Surface energy and work function computed for films that contain nickel

Using VASP at the PBEsol level, we obtain the surface energy and work function for 14 films that contain nickel. The table below summarizes them.

| crystal | crystal structure | film | surface energy (J/m²) | work function (eV) |
|---|---|---|---|---|
| Zr2Ni(101) | I4/mcm | 6.0 Å | 1.958 | 3.64 |
| Zr2NiPt(010) | Amm2 | 8.4 Å | 2.002 | 3.71 |
| CeGaNi2As(100) | I4mm | 8.1 Å | 1.479 | 4.02 |
| Ti2Ni2SiGe(010) | P2_1/m | 5.5 Å | 2.630 | 4.60 |
| Ni2Cu5(100) | C2/m | 4.1 Å | 2.072 | 4.64 |
| MnFeNiPd(110) | Pmm2 | 6.4 Å | 1.930 | 4.73 |
| NiCu2Pt(010) | Cm | 7.9 Å | 2.157 | 4.81 |
| Ni3Sn(100) | Pmmn | 10.5 Å | 1.687 | 4.84 |
| Al3CoNi2(110) | P4/mmm | 8.0 Å | 2.015 | 4.85 |
| NiRhAs(100) | P4/nmm | 3.6 Å | 1.641 | 4.88 |
| AlNi2Cu(110) | Pmm2 | 6.2 Å | 1.682 | 4.90 |
| NiAs(010) | Cmc2_1 | 10.8 Å | 1.066 | 4.92 |
| FeNiB2(010) | P2_1/m | 6.0 Å | 3.276 | 5.16 |
| CoNi2Pt2(010) | Imm2 | 5.4 Å | 2.405 | 5.23 |

CoNi2Pt2(010) shows the largest work function in the table (5.23 eV), while Zr2Ni(101) shows the smallest (3.64 eV). We find no clear connection between the work function and the surface energy of these crystals.